Calculated volume per atom, formation energy and maximum zone-centre phonon frequency without LO shift for crystals that contain lead

This table holds volume per atom, formation energy and maximum zone-centre phonon frequency without LO shift for 12 crystals that contain lead. The values come from MACE-MPA-0 calculations in MACE.

| crystal | volume per atom (Å³) | formation energy (eV/atom) | max. phonon at Γ, no LO shift (cm⁻¹) |
|---|---|---|---|
| PbC3O8 (Cmmm) | 10.43 | -0.09 | 1167.80 |
| SiGePbN4 (Pm) | 13.87 | 0.00 | 790.53 |
| SrZrTiPbO6 (Pmm2) | 14.04 | -2.93 | 736.36 |
| SrZrSnPbO6 (P4/mmm) | 14.39 | -2.44 | 734.50 |
| SrHf2PbO6 (I4mm) | 14.44 | -3.13 | 788.26 |
| BaSn2PbO6 (Pmm2) | 14.53 | -1.93 | 622.40 |
| Si9Pb (C2) | 16.99 | 0.38 | 273.32 |
| CdCuPb2O4 (P4/mmm) | 17.03 | -0.89 | 591.13 |
| Zn4PbSeS4 (R3m) | 23.44 | -0.67 | 311.55 |
| ZnPb3Se2S2 (P3m1) | 32.69 | -0.44 | 241.60 |
| Mg5PbTe5Se (P3m1) | 35.34 | -0.83 | 270.76 |
| GePb4 (R-3m) | 38.13 | 0.29 | 157.32 |

Where the volume per atom is larger, the maximum zone-centre phonon frequency without LO shift is mostly lower. Compare SrHf2PbO6 and SrZrTiPbO6: the volume per atom is 14.44 Å³ against 14.04 Å³, the maximum zone-centre phonon frequency without LO shift 788.26 cm⁻¹ against 736.36 cm⁻¹, so SrHf2PbO6 combines a larger volume per atom with a maximum zone-centre phonon frequency without LO shift that is higher.